Table of crystals that contain barium with volume per atom and formation energy

The table holds 7 crystals that contain barium. It lists their volume per atom and formation energy. MACE was used to compute these with MACE-MPA-0. Mean atomic mass is taken from the formula. It is not part of the computed results.

| crystal | structure | volume per atom (Å³) | mean atomic mass (u) | formation energy (eV/atom) |
|---|---|---|---|---|
| Ba2LuCu3O7 | Pmmm | 13.509 | 57.9 | −1.963 |
| BaSrZrTiO6 | Pmm2 | 14.113 | 46.0 | −3.309 |
| BaTiPb2O6 | P4mm | 15.339 | 69.6 | −2.146 |
| Ba2TaBiO6 | P4/mmm | 16.365 | 76.1 | −2.563 |
| BaPd2P2 | P4/mmm | 21.163 | 82.4 | −0.810 |
| BaCd2As2 | P-3m1 | 28.332 | 102.4 | −0.644 |
| Ba3SrSb2 | Immm | 42.191 | 123.9 | −0.858 |

Of all crystals here, Ba3SrSb2 has the largest volume per atom. Its value is 42.191 Å³. The smallest volume per atom is that of Ba2LuCu3O7, at 13.509 Å³. The mean atomic mass mostly grows with the volume per atom. A few crystals may break this pattern. BaSrZrTiO6 and Ba2LuCu3O7 go against this tendency. BaSrZrTiO6 has the larger volume per atom, 14.113 Å³ against 13.509 Å³. Yet its mean atomic mass is lower, 46.0 u against 57.9 u.